Calculations with HSE06 in the unnamed code give the density of states near the Fermi level, change in volume per atom and distance to the site's neighbours for the 7 point defects in crystals that contain titanium in the table below.

| crystal | crystal structure | defect | DOS within 0.4 eV of the Fermi level (states/eV per atom) | change in volume (%) | mean distance to neighbours (Å) |
|---|---|---|---|---|---|
| Ti | P6/mmm | Mn-doped, cell of 36 atoms | 0.62 | -0.6 | 2.784 |
| Ti2Pd | I4/mmm | 20% Pt | 0.49 | -0.2 | 2.728 |
| TiS | NiAs type | 4.17% Se | 0.37 | 0.7 | 2.526 |
| Ti2N | rutile | 25% Hf | 0.35 | 6.9 | 2.206 |
| Ti8C5 | R-3m | 3.12% Zr | 0.33 | 1.1 | 2.236 |
| Ti2GaN | P6_3/mmc | 25% C | 0.30 | 1.4 | 2.077 |
| Ti2AlC | P6_3/mmc | 12.5% Sn | 0.27 | 0.8 | 2.981 |

Of all the crystals in the table, Ti2AlC with 12.5% Sn has the largest distance to the site's neighbours, 2.981 Å, and Ti2GaN with 25% C the smallest, 2.077 Å. Crystals with a larger change in volume per atom mostly have a smaller distance to the site's neighbours. One exception: Ti2AlC with 12.5% Sn has a larger change in volume per atom than Ti2Pd with 20% Pt (0.8 % against -0.2 %), while its distance to the site's neighbours is larger (2.981 Å against 2.728 Å).